# Lead-doped crystals: maximum atomic spin moment and maximum gap near the Fermi level

This table collects 9 lead-doped crystals together with their maximum atomic spin moment and maximum gap near the Fermi level. The values come from calculations with HSE06@PBE, run in GPAW. The crystal structures themselves come from an earlier relaxation with PBE, a separate method.

| crystal | crystal structure | defect | max. spin moment of an atom (μB) | max. gap near the Fermi level (eV) |
|---|---|---|---|---|
| AlBO3 | R-3c | Pb-doped, cell of 40 atoms | 0.28 | 4.51 |
| AlGaB4N6 | P3m1 | Pb-doped, cell of 48 atoms | 0.17 | 1.42 |
| AlBN2 | P3m1 | Pb-doped, cell of 36 atoms | 0.15 | 2.35 |
| Na3Sb | P6_3/mmc | Pb-doped, cell of 24 atoms | 0.12 | 0.46 |
| NaSb3F10 | P6_3 | Pb-doped, cell of 28 atoms | 0.26 | 3.83 |
| Li2BrCl | P4/mmm | Pb-doped, cell of 32 atoms | 0.21 | 3.47 |
| Na6BrCl5 | Cmmm | Pb-doped, cell of 24 atoms | 0.21 | 3.86 |
| ZnGa2S4 | I-4 | Pb-doped, cell of 35 atoms | 0.11 | 1.32 |
| NaLuO2 | I4_1/amd | Pb-doped, cell of 32 atoms | 0.17 | 2.47 |

The largest maximum gap near the Fermi level belongs to Pb-doped AlBO3 (4.51 eV), and the smallest to Pb-doped Na3Sb (0.46 eV). There is a tendency here: a larger maximum gap near the Fermi level usually goes along with a larger maximum atomic spin moment. Here is one case that does not fit: the maximum gap near the Fermi level is 2.35 eV for Pb-doped AlBN2 and 1.42 eV for Pb-doped AlGaB4N6, while the maximum atomic spin moment is 0.15 μB for Pb-doped AlBN2 and 0.17 μB for Pb-doped AlGaB4N6, so Pb-doped AlBN2 has the smaller maximum atomic spin moment of the two.